We ran revPBE+U calculations in VASP 6.6.1 on 9 crystals of three elements, and what you see in the table are the resulting band gap, density and mean nearest-neighbour distance. You get the mean atomic mass straight from the formula, so it isn't a calculated result.

```
crystal  structure  band gap (eV)  mean atomic mass (u)  density (g/cm³)  mean nearest-neighbour distance (Å)
Mg3ZnO4       R-3m           3.65                 25.29              4.3                                 2.13
Mg3ZnO4       Cmmm           3.67                 25.29              4.3                                 2.13
Mg3ZnO4      Pm-3m           3.05                 25.29              4.3                                 2.13
Mg3ZnO4     P4/mmm           3.35                 25.29              4.3                                 2.12
Zn2TeS        P3m1           0.57                 72.60              4.9                                 2.44
YRh3C        Pm-3m           0.00                 81.93              9.2                                 2.27
DyRh3C       Pm-3m           0.00                 96.65             10.9                                 2.27
ErRh3C       Pm-3m           0.00                 97.60             11.1                                 2.26
LuRh3C       Pm-3m           0.00                 99.14             11.5                                 2.25
```

Averaged over the 4 crystals that contain carbon, the density is 10.7 g/cm³, while the others come to 4.4 g/cm³.